# Point defects in crystals that contain bismuth: distance to the site's neighbours and change in volume per atom

The table below lists distance to the site's neighbours and change in volume per atom for 13 point defects in crystals that contain bismuth. All values were calculated with PBEsol in CP2K 2026.2.

```
crystal,crystal structure,defect,mean distance to neighbours (Å),change in volume (%)
La2BiO2,I4/mmm,10% C,2.3602,2.3
KZnBi,P4/nmm,12.5% Ga,2.9165,1.1
BaBiO3,C2/m,25% As,1.9192,-6.3
SrHfNi2Bi2,R3m,12.5% Al,2.7802,4.2
Ba4Bi3,I-43d,"Sb-doped, cell of 28 atoms",3.6547,-0.5
Cu3Sn2Bi,P-3m1,8.33% As,2.6372,-0.8
Bi,R-3m,12.5% Sb,3.3080,-0.9
Bi2SeO2,I4/mmm,"Ta-doped, cell of 25 atoms",1.9317,3.1
SrBi2O6,P-31m,"P-doped, cell of 27 atoms",2.1911,5.6
Al2Ga2BiAs3,Pm,"P-doped, cell of 32 atoms",2.4340,-0.8
RbBi2,cubic Laves,12.5% K,4.0241,-0.3
Cu3Au3Sn5Bi,P3m1,16.7% Ag,2.8841,0.0
Ga2BiSe4,P4/nnc,"Zn-doped, cell of 28 atoms",2.4814,-1.4
```

In this table the change in volume per atom and the distance to the site's neighbours show no clear relation. The distance to the site's neighbours of RbBi2 with 12.5% K is the largest in the set (4.0241 Å). The distance to the site's neighbours of BaBiO3 with 25% As is the smallest (1.9192 Å). Mean distance to the site's neighbours: 2.1006 Å for the 4 crystals that contain oxygen, 3.0134 Å for the rest.